Films that contain chlorine and their ionisation energy, electron affinity and band gap

So what's in the table: 16 films that contain chlorine, with ionisation energy, electron affinity and band gap for each, worked out using PBEsol in GPAW. Before any of this, the crystal structures were relaxed using PBE.

```
crystal          crystal structure                     film  ionisation energy (eV)  electron affinity (eV)  band gap (eV)
Tl2Ag2AsCl(100)             Pmn2_1                    6.9 Å                     4.5                    3.71            0.8
CuCl(10-10)               wurtzite                    6.6 Å                     4.7                    3.70            1.0
LiAg3Cl4(100)                 C2/m                   19.1 Å                     6.0                    4.58            1.4
Cs2PbCl6(111)                Fm-3m                   18.8 Å                     6.9                    5.48            1.5
Cd2P3Cl(001)                  C2/c                    3.8 Å                     5.0                    3.43            1.6
LiYNCl(11-20)                  R3m                    3.5 Å                     3.7                    1.63            2.1
CsRbPtCl6(110)               F-43m                    7.4 Å                     6.8                    4.68            2.1
Rb2TiCl6(111)                Fm-3m                   17.7 Å                     6.7                    4.52            2.2
TlCl(001)                rock salt                    9.8 Å                     5.6                    2.88            2.7
CsRbICl(11-20)                 R3m                   10.2 Å                     5.2                    1.65            3.5
KCl(110)                 CsCl type                   13.6 Å                     5.6                    1.38            4.2
BaCl2(110)                fluorite                   15.5 Å                     6.2                    1.42            4.8
CsClO3(100)                 Pmn2_1                    6.6 Å                     6.3                    1.05            5.2
Li2BrCl(110)                P4/mmm                   16.0 Å                     6.7                    1.40            5.3
LiCl(10-10)                      –  14 Å, Cl at the surface                     7.5                    1.82            5.7
Li4Cl3F(10-10)                   –   14 Å, F at the surface                     7.0                    1.34            5.7
```

Electron affinity and band gap mostly pull in opposite directions in this table. One exception is LiCl(10-10) against KCl(110): LiCl(10-10) has the larger electron affinity (1.82 eV versus 1.38 eV), but its band gap is larger, 5.7 eV versus 4.2 eV.